We calculated the density and volume per atom of 8 crystals of space group Pm with r2SCAN, using the unnamed code, and collect the results here. The mean atomic mass is included for reference and follows from the formula, not from any calculation.

| crystal | density (g/cm³) | mean atomic mass (u) | volume per atom (Å³) |
|---|---|---|---|
| SiGeSn2O8 | 6.29 | 38.8 | 10.3 |
| Ti4Ni3PtSi4 | 6.96 | 56.2 | 13.4 |
| HfTaW2Si4 | 11.56 | 104.9 | 15.1 |
| Zr3HfSi8 | 5.64 | 56.4 | 16.6 |
| AlGa2InP4 | 3.88 | 50.6 | 21.7 |
| Ga4SeS3 | 3.97 | 56.8 | 23.7 |
| AlGa2InAs4 | 5.00 | 72.6 | 24.1 |
| AlGa2InSb4 | 5.23 | 96.0 | 30.5 |

In general, crystals with a larger volume per atom have a lower density, although the relation is only approximate. One exception is AlGa2InSb4, with a volume per atom of 30.5 Å³ and a density of 5.23 g/cm³, compared with AlGa2InP4, with a volume per atom of 21.7 Å³ and a density of 3.88 g/cm³. Its volume per atom is larger, but its density is higher. AlGa2InSb4 has the larger volume per atom, yet it is the denser of the two. The reason is that its atoms are heavier on average: 96.0 u against 50.6 u for AlGa2InP4. The volume per atom spans from 10.3 Å³ for SiGeSn2O8 to 30.5 Å³ for AlGa2InSb4. Along AlGa2InP4 21.7 Å³, AlGa2InAs4 24.1 Å³, AlGa2InSb4 30.5 Å³, where one element moves down its group and the rest stays the same, the volume per atom goes up at every step. Taking only the 4 crystals that contain silicon, the mean volume per atom is 13.9 Å³. The remaining crystals average 25.0 Å³.